Calculated values: density of states near the Fermi level and work function of films that contain scandium

The table below lists the density of states near the Fermi level and work function of 13 films that contain scandium, calculated with PBEsol in VASP.

\begin{tabular}{lrrrr}
\hline
crystal & crystal structure & film & DOS within 0.2 eV of the Fermi level (states/eV per atom) & work function (eV) \\
\hline
ScHf3Si4(100) & – & 14 Å, Sc at the surface & 0.44 & 2.33 \\
Li2ScAg2(110) & C2/m & 3.5 Å & 0.78 & 2.83 \\
ScSe(001) & – & 8 Å, Sc at the surface & 0.53 & 3.04 \\
Sc2Zr3(11-20) & – & 8 Å, Sc at the surface & 1.30 & 3.07 \\
ScS(110) & – & 9 Å, Sc at the surface & 0.71 & 3.10 \\
ScN(001) & rock salt & 11.2 Å & 0.02 & 3.57 \\
ScInTe2(10-10) & – & 11 Å, In at the surface & 0.36 & 3.77 \\
BaScGa8(010) & C2/m & 9.2 Å & 0.34 & 3.83 \\
ScCd(110) & CsCl type & 12.3 Å & 1.22 & 3.93 \\
ScAlAg2(110) & Heusler & 4.6 Å & 0.62 & 3.98 \\
MgSc2Al(110) & Heusler & 7.3 Å & 0.94 & 4.01 \\
ScInAu2(110) & Heusler & 4.7 Å & 0.67 & 4.29 \\
ScIr3(111) & Cu3Au type & 4.5 Å & 1.07 & 4.42 \\
\hline
\end{tabular}

No clear relation between the work function and the density of states near the Fermi level is apparent in this table.